A computational survey of volume per atom, lattice parameter c, density and band gap in crystals of space group I4_1/a that contain selenium

For 12 crystals of space group I4_1/a that contain selenium, the volume per atom, lattice parameter c, density and band gap were determined by calculation. The method was PBEsol and the code was VASP.

```
crystal  volume per atom (Å³)   c (Å)  density (g/cm³)  band gap (eV)
ZrHfSe4                  23.3  13.326            6.968            0.5
BaMoSe4                  30.7  17.085            4.945            0.5
SrMoSe4                  28.6  16.411            4.827            0.2
LaNbSe4                  27.5  14.934            5.511            0.7
HfGeSe4                  22.2  13.736            7.053            0.0
BiAsSe4                  25.9  15.178            6.405            0.0
CaSeO4                   12.3  11.589            4.107            3.4
CaWSe4                   26.9  15.721            5.561            0.3
HfSnSe4                  23.9  13.744            7.101            0.0
CaMoSe4                  26.6  15.722            4.708            0.0
SrWSe4                   28.9  16.350            5.616            0.6
WAsSe4                   21.5  12.218            7.414            0.0
```

BaMoSe4 shows the largest lattice parameter c of the set (17.085 Å). At the other end lies CaSeO4, with 11.589 Å. A larger lattice parameter c is, for the most part, accompanied by a larger volume per atom. CaMoSe4 and LaNbSe4 run counter to this tendency. The lattice parameter c of CaMoSe4 (15.722 Å) exceeds that of LaNbSe4 (14.934 Å), whereas the volume per atom of CaMoSe4 (26.6 Å³) is smaller than that of LaNbSe4 (27.5 Å³). Among the 3 crystals that contain molybdenum, the mean lattice parameter c is 16.406 Å. The remaining crystals have a mean of 14.088 Å. For CaMoSe4 15.722 Å, SrMoSe4 16.411 Å, BaMoSe4 17.085 Å, where one element moves down its group while the rest of the composition is unchanged, each step raises the lattice parameter c.